For 9 crystals of space group P3m1, I calculated the density of states near the Fermi level and mean nearest-neighbour distance with rVV10 as implemented in the unnamed code. The results are collected in the following table. Unlike the other columns, the mean atomic mass was not calculated but obtained from the formula.

```
crystal     DOS within 0.2 eV of the Fermi level (states/eV per atom)  mean atomic mass (u)  mean nearest-neighbour distance (Å)
CdSiP2                                                            0.4                  50.6                               2.3250
Ga3InSbN3                                                         0.1                  61.0                               2.1127
Ti2VSe2S4                                                         0.3                  48.1                               2.4530
Ti2CrSe2S4                                                        0.4                  48.2                               2.4491
ZnSiGe2O5                                                         0.1                  35.4                               1.9407
NbSi2C3                                                           0.4                  30.9                               1.8717
Hf3Te2Se4                                                         0.2                 123.0                               2.7520
ReMoTe3S                                                          0.7                 116.2                               2.6568
TiSnTe4                                                           0.6                 112.8                               2.9124
```

Of the crystals in the table, TiSnTe4 has the largest mean nearest-neighbour distance (2.9124 Å) and NbSi2C3 the smallest (1.8717 Å). There is a general tendency for the mean nearest-neighbour distance to be larger when the mean atomic mass is higher. This does not hold for Ga3InSbN3 and Ti2VSe2S4. Although the mean atomic mass of Ga3InSbN3 is higher (61.0 u compared with 48.1 u), its mean nearest-neighbour distance of 2.1127 Å is smaller than the 2.4530 Å of Ti2VSe2S4.